This table holds calculated mean nearest-neighbour distance and work function for 11 films with (11-20) faces. The method is PBEsol, and the program is Quantum ESPRESSO 7.5.

```
crystal	crystal structure	film	mean nearest-neighbour distance (Å)	work function (eV)
LiCoO2(11-20)	P6_3mc	4.2 Å	1.8255	4.56
CoPtO2(11-20)	R-3m	5.6 Å	1.8750	4.90
CrN(11-20)	P6_3/mmc	4.0 Å	1.8845	4.38
TiAlN2(11-20)	R-3m	7.2 Å	1.9877	3.78
Sc5Zr2B14(11-20)	–	11 Å, Zr at the surface	1.9959	3.84
Nb2CN(11-20)	P3m1	8.1 Å	2.0037	3.93
TiNbN2(11-20)	P-6m2	7.3 Å	2.0570	4.02
Al2Co(11-20)	CdI2 type	4.1 Å	2.3660	4.23
YTaBe2Si2(11-20)	P-3m1	5.6 Å	2.3897	4.35
SrAl2InSb(11-20)	P3m1	9.0 Å	2.8717	3.30
SrAl2(11-20)	P6/mmm	13.9 Å	2.8963	3.77
```

A larger work function tends to go with a smaller mean nearest-neighbour distance. Against this tendency, the work function of YTaBe2Si2(11-20) exceeds that of TiAlN2(11-20) (4.35 eV against 3.78 eV), while its mean nearest-neighbour distance is larger: 2.3897 Å against 1.9877 Å.